Using MACE, the formation energy and elastic constant C11 of 13 crystals that contain aluminium were calculated with MACE-MPA-0. The results are set out in the table below.

\begin{tabular}{lrrr}
\hline
crystal & structure & formation energy (eV/atom) & C11 (GPa) \\
\hline
AlIn2BSb4 & P-4m2 & 0.121 & 74 \\
TaAl & P4/mmm & -0.216 & 359 \\
Al7GaAg4 & R3m & 0.006 & 102 \\
AlIn3O6 & R3 & -2.038 & 296 \\
AlIn2RuO6 & R-3 & -1.742 & 291 \\
Al3Ga2InP6 & P31m & -0.482 & 144 \\
AlGa4N5 & R3m & -0.708 & 324 \\
Y4AlN5 & R-3m & -1.516 & 291 \\
MnAlFeNi & F-43m & -0.293 & 200 \\
Al2CuRh & P4mm & -0.501 & 87 \\
Al3Ge2 & P4/mbm & 0.164 & 35 \\
Mn4AlGaC2 & P-6m2 & -0.218 & 254 \\
Zn2AlCu5 & I4/mmm & -0.136 & 142 \\
\hline
\end{tabular}

No crystal in the table exceeds Al3Ge2 in formation energy, which reaches 0.164 eV/atom there, and none falls below AlIn3O6, at -2.038 eV/atom. There is a tendency for formation energy and elastic constant C11 to run in opposite directions: a higher formation energy generally comes with a lower elastic constant C11. An exception is TaAl: its formation energy is higher than that of Al2CuRh (-0.216 eV/atom against -0.501 eV/atom), yet its elastic constant C11 is higher (359 GPa against 87 GPa). The mean formation energy is -1.035 eV/atom for the 4 crystals that contain indium and -0.380 eV/atom for the rest of the table.